Calculations with SevenNet-l3i5+D3(BJ) in SevenNet supplied the mean nearest-neighbour distance and density for the 17 crystals of space group P-43m listed here. Unlike the other columns, the mean atomic mass was not calculated but derived from each formula.

```json
[
  {"crystal": "Be4S3O", "mean atomic mass (u)": 18.53, "mean nearest-neighbour distance (Å)": 1.85, "density (g/cm³)": 2.615},
  {"crystal": "GaAl3N4", "mean atomic mass (u)": 25.84, "mean nearest-neighbour distance (Å)": 1.90, "density (g/cm³)": 4.021},
  {"crystal": "Ga3AlN4", "mean atomic mass (u)": 36.52, "mean nearest-neighbour distance (Å)": 1.92, "density (g/cm³)": 5.403},
  {"crystal": "Al3InN4", "mean atomic mass (u)": 31.47, "mean nearest-neighbour distance (Å)": 1.94, "density (g/cm³)": 4.539},
  {"crystal": "Ga3InN4", "mean atomic mass (u)": 47.50, "mean nearest-neighbour distance (Å)": 1.99, "density (g/cm³)": 6.304},
  {"crystal": "Mg3CdO4", "mean atomic mass (u)": 31.17, "mean nearest-neighbour distance (Å)": 2.02, "density (g/cm³)": 3.967},
  {"crystal": "GaIn3N4", "mean atomic mass (u)": 58.78, "mean nearest-neighbour distance (Å)": 2.05, "density (g/cm³)": 6.670},
  {"crystal": "MgCd3O4", "mean atomic mass (u)": 53.19, "mean nearest-neighbour distance (Å)": 2.08, "density (g/cm³)": 5.722},
  {"crystal": "Al3BP4", "mean atomic mass (u)": 26.96, "mean nearest-neighbour distance (Å)": 2.11, "density (g/cm³)": 2.598},
  {"crystal": "Ag4SO", "mean atomic mass (u)": 79.92, "mean nearest-neighbour distance (Å)": 2.13, "density (g/cm³)": 6.119},
  {"crystal": "La4ZnAs4O", "mean atomic mass (u)": 93.67, "mean nearest-neighbour distance (Å)": 2.42, "density (g/cm³)": 6.298},
  {"crystal": "MgBe3Te4", "mean atomic mass (u)": 70.22, "mean nearest-neighbour distance (Å)": 2.48, "density (g/cm³)": 4.796},
  {"crystal": "Mg3BeTe4", "mean atomic mass (u)": 74.04, "mean nearest-neighbour distance (Å)": 2.59, "density (g/cm³)": 4.075},
  {"crystal": "Zn3PbTe4", "mean atomic mass (u)": 114.22, "mean nearest-neighbour distance (Å)": 2.72, "density (g/cm³)": 5.913},
  {"crystal": "Cd3HgTe4", "mean atomic mass (u)": 131.03, "mean nearest-neighbour distance (Å)": 2.83, "density (g/cm³)": 6.241},
  {"crystal": "CdHg3Te4", "mean atomic mass (u)": 153.07, "mean nearest-neighbour distance (Å)": 2.83, "density (g/cm³)": 7.249},
  {"crystal": "ZnPb3Te4", "mean atomic mass (u)": 149.67, "mean nearest-neighbour distance (Å)": 2.83, "density (g/cm³)": 5.941}
]
```

A larger mean nearest-neighbour distance usually goes along with a higher mean atomic mass, although the pattern is not strict. The trend fails for Al3BP4 against Ga3InN4: Al3BP4 leads in mean nearest-neighbour distance (2.11 Å against 1.99 Å), but its mean atomic mass is lower (26.96 u against 47.50 u).